Let's start with the table. It holds the maximum gap near the Fermi level and distance to the site's neighbours of 9 tellurium-doped crystals, all computed with PBE in the unnamed plane-wave code.

```
crystal     crystal structure                                                             defect  max. gap near the Fermi level (eV)  mean distance to neighbours (Å)
SiP                         –                                  Te-doped, sheet, cell of 36 atoms                                 1.5                            2.602
Al6Sb3AsP2                 Cm                                         Te-doped, cell of 48 atoms                                 0.4                            2.795
ZnSnP2                  P-4m2                                         Te-doped, cell of 32 atoms                                 0.3                            2.791
Al2AsP                     Cm                                         Te-doped, cell of 48 atoms                                 1.5                            2.701
AgI                     I-4m2  Te-doped, +3% biaxial strain in the (001) plane, cell of 32 atoms                                 1.1                            2.714
Al5BiSb4                I-4m2                                         Te-doped, cell of 50 atoms                                 0.9                            2.791
Al3AsP2                  P3m1                                         Te-doped, cell of 24 atoms                                 1.1                            2.698
Al3As2P                  Imm2                                         Te-doped, cell of 30 atoms                                 1.5                            2.711
Al5As3P2                  R3m                                         Te-doped, cell of 30 atoms                                 1.3                            2.699
```

In general, a larger maximum gap near the Fermi level comes with a smaller distance to the site's neighbours in this table, with some exceptions. Not every pair fits. For Te-doped Al3As2P the maximum gap near the Fermi level is 1.5 eV and for Te-doped Al3AsP2 it is 1.1 eV, so Te-doped Al3As2P is ahead there. Its distance to the site's neighbours, however, is larger: 2.711 Å for Te-doped Al3As2P, 2.698 Å for Te-doped Al3AsP2.